For 16 crystals of three elements, minimum optical phonon frequency, elastic constant C11 and formation energy were computed. The method was PET-OMAD-S, and the program was UPET. The table shows the results.

| crystal | structure | min. optical phonon at Γ (cm⁻¹) | C11 (GPa) | formation energy (eV/atom) |
|---|---|---|---|---|
| TaNbC2 | P-3m1 | 130 | 469 | −0.35 |
| TiSiC | I-4m2 | 26 | 253 | −0.08 |
| Al3InAs4 | P-43m | 57 | 91 | −0.36 |
| CdPbSe2 | P3m1 | 14 | 47 | −0.40 |
| Na3PSe4 | I-43m | 59 | 39 | −0.74 |
| Ti3Al3C5 | P6_3/mmc | 73 | 413 | −0.51 |
| AgBiS2 | R-3m | 69 | 103 | −0.27 |
| NbV4Mo | F-43m | 164 | 262 | −0.01 |
| Li2GaPd | F-43m | 158 | 88 | −0.54 |
| YAl4N5 | I4/m | −170 | 471 | −1.28 |
| Ga6PN5 | P3m1 | 61 | 254 | −0.45 |
| PdWGe | P-62m | 102 | 320 | 0.04 |
| Al4P3N | P-43m | 147 | 149 | −0.64 |
| YSc2N3 | P-3m1 | 152 | 379 | −1.98 |
| PtMo6Si | Pm-3 | 120 | 494 | −0.28 |
| Pt2NCl | P-4m2 | 105 | 195 | 0.31 |

The elastic constant C11 varies without clear relation to the minimum optical phonon frequency. The minimum optical phonon frequency is highest for NbV4Mo (164 cm⁻¹) and lowest for YAl4N5 (−170 cm⁻¹).

Note on the table: a negative phonon frequency denotes an imaginary frequency. Such a mode indicates that this form of the structure is not stable.